### Table: minimum direct gap and effective hole mass of single layers

This table collects calculated minimum direct gap and effective hole mass for 10 single layers. The calculations used LDA and were carried out in GPAW. Before the present calculations, each structure was relaxed with r2SCAN+D3(BJ).

| crystal | minimum direct gap (eV) | hole mass (mₑ) |
|---|---|---|
| Sn4Se7S | 0.850 | 0.3 |
| HfPtSe2S2 | 0.883 | 0.3 |
| BiSb3Te5Se | 0.931 | 0.6 |
| WTeSe | 1.361 | 0.5 |
| SiP2 | 1.460 | 1.8 |
| MoSe2 | 1.462 | 0.6 |
| GaInS2 | 1.908 | 3.3 |
| GaSe | 2.011 | 2.6 |
| AlSe | 2.442 | 0.8 |
| MgI2 | 4.145 | 0.9 |

Averaged over the 7 crystals that contain selenium, the effective hole mass is 0.8 mₑ. For the rest of the table the mean is 2.0 mₑ. In general, a larger minimum direct gap goes with a larger effective hole mass in this table. MgI2 is an exception to this: its minimum direct gap is larger than that of GaInS2 (4.145 eV against 1.908 eV), yet its effective hole mass is smaller (0.9 mₑ against 3.3 mₑ).